# Gap between filled and empty levels and maximum atomic spin moment of point defects in crystals that contain nitrogen, calculated values

The following table gives gap between filled and empty levels and maximum atomic spin moment for 6 point defects in crystals that contain nitrogen. The values were obtained from PBE calculations performed with GPAW 26.7.0. The crystal structures had been relaxed beforehand with r2SCAN.

| crystal | crystal structure | defect | gap between filled and empty levels (eV) | max. spin moment of an atom (μB) |
|---|---|---|---|---|
| Sc2GaIn2N5 | Cm | C-doped, cell of 30 atoms | 0.00 | 0.139 |
| Si3Ge3N8 | R3 | Sb-doped, cell of 28 atoms | 0.00 | 0.164 |
| Sr2ZnN2 | I4/mmm | Bi-doped, cell of 25 atoms | 0.10 | 0.166 |
| Al2GaInN4 | I-4 | Ga vacancy, cell of 39 atoms | 0.25 | 0.217 |
| GaN | wurtzite | Fe-doped, cell of 48 atoms | 1.17 | 3.667 |
| Si5GeN8 | Pm | 20% Ga | 0.00 | 0.167 |

As a rule, though not without exception, the crystals with a larger maximum atomic spin moment also show a larger gap between filled and empty levels. Si5GeN8 with 20% Ga and Bi-doped Sr2ZnN2 run against this tendency. The maximum atomic spin moment of Si5GeN8 with 20% Ga is larger (0.167 μB against 0.166 μB), yet its gap between filled and empty levels is smaller (0.00 eV against 0.10 eV).